Listed are 8 point defects in crystals that contain titanium with their change in volume per atom and distance to the site's neighbours, as calculated with PET-OMat-S in UPET.

```
crystal     crystal structure                      defect  change in volume (%)  mean distance to neighbours (Å)
HfTiH4                   R-3m                      25% Zr                  0.80                            2.043
Hf2TiVN4                 Cmmm                      25% Zr                  0.63                            2.225
Zr2Ti2C3N                 R3m                    12.5% Nb                  0.59                            2.245
TiC                 rock salt   W-doped, cell of 32 atoms                 -0.04                            2.156
Ti2Ni            antifluorite  Mn-doped, cell of 24 atoms                 -0.07                            2.475
MgTiN2                   Pnma                     12.5% V                 -0.65                            1.984
NaTiCu3Se4              P-43m  Mg-doped, cell of 36 atoms                 -1.68                            2.566
TiO2                   P6_222  Al-doped, cell of 27 atoms                 -2.00                            1.765
```

Distance to the site's neighbours and change in volume per atom are not clearly related in these crystals. Of the crystals listed, Mg-doped NaTiCu3Se4 has the largest distance to the site's neighbours (2.566 Å) and Al-doped TiO2 the smallest distance to the site's neighbours (1.765 Å).